Results for films that contain molybdenum: density of states near the Fermi level and work function

Here are the density of states near the Fermi level and work function I got for 8 films that contain molybdenum. All values were calculated in SIESTA 5.4.2 with vdW-DF-C09. The crystal structures had been relaxed with PBEsol before these calculations.

\begin{tabular}{lrrrr}
\hline
crystal & crystal structure & film & DOS within 0.2 eV of the Fermi level (states/eV per atom) & work function (eV) \\
\hline
FeMoSi2(001) & P2\_1 & 4.7 Å & 0.90 & 3.870 \\
HfMoN2(11-20) & P-6m2 & 5.9 Å & 0.90 & 3.746 \\
MoP(11-20) & WC type & 9.6 Å & 0.90 & 4.611 \\
TiMoN(110) & I4\_1md & 5.9 Å & 0.95 & 3.259 \\
Zr2MoN3(10-10) & – & 8 Å, Mo at the surface & 0.61 & 3.636 \\
Ti2Mo2CN(100) & I-4m2 & 6.3 Å & 0.80 & 3.643 \\
MoSiGe(110) & I4mm & 6.9 Å & 0.70 & 4.200 \\
W5Mo2(110) & C2/m & 8.6 Å & 0.84 & 4.260 \\
\hline
\end{tabular}

The density of states near the Fermi level did not follow the work function in any clear way here. For the 4 crystals that contain nitrogen, the work function averaged 3.571 eV, compared with 4.235 eV for the remaining ones. With almost equal work function, 3.636 eV for Zr2MoN3(10-10) and 3.643 eV for Ti2Mo2CN(100), the two still differed clearly in density of states near the Fermi level, 0.61 states/eV per atom against 0.80 states/eV per atom.